**Crystals that contain germanium compared by minimum direct gaps**

For 16 crystals that contain germanium, the minimum direct gaps given here were computed with r2SCAN, using GPAW 26.7.0. Structural relaxation was done separately, with PBE, prior to the calculations reported here. No calculation lies behind the mean atomic mass, which is determined by the composition given in the formula.

```
crystal            minimum direct gap (eV)  mean atomic mass (u)
RbKGeF6 (P3m1)                       6.669                  34.6
Si3GeO8 (C2)                         5.374                  23.7
Zr2HfGeO8 (Cm)                       4.254                  46.8
Mg2TiGeO6 (R3)                       3.689                  26.5
CsGeCl3 (R3m)                        2.410                  62.4
SiGeSnS6 (Cc)                        2.186                  45.8
SiGe2SnO8 (Cmm2)                     2.056                  35.0
ScTaGe2O6 (Fm-3m)                    1.912                  46.7
CsGeBr3 (R3m)                        1.616                  89.1
SrSiGe2S5 (Cm)                       1.385                  46.8
CsGeI3 (R3m)                         1.152                 117.2
Si4Ge5Sn (Cm)                        0.808                  59.4
GeTe4C (C2)                          0.705                  99.2
SiGe (P-6m2)                         0.491                  50.4
Ge2Bi2Te5 (Cm)                       0.467                 133.5
SiGeSn (Cm)                          0.285                  73.1
```

On the whole, the minimum direct gap runs against the mean atomic mass. Where the mean atomic mass is higher, the minimum direct gap is usually smaller. Compare CsGeBr3 with SiGe. The former has the higher mean atomic mass, 89.1 u against 50.4 u, but its minimum direct gap is larger, 1.616 eV against 0.491 eV. The largest minimum direct gap in the set belongs to RbKGeF6 (6.669 eV), and the smallest belongs to SiGeSn (0.285 eV).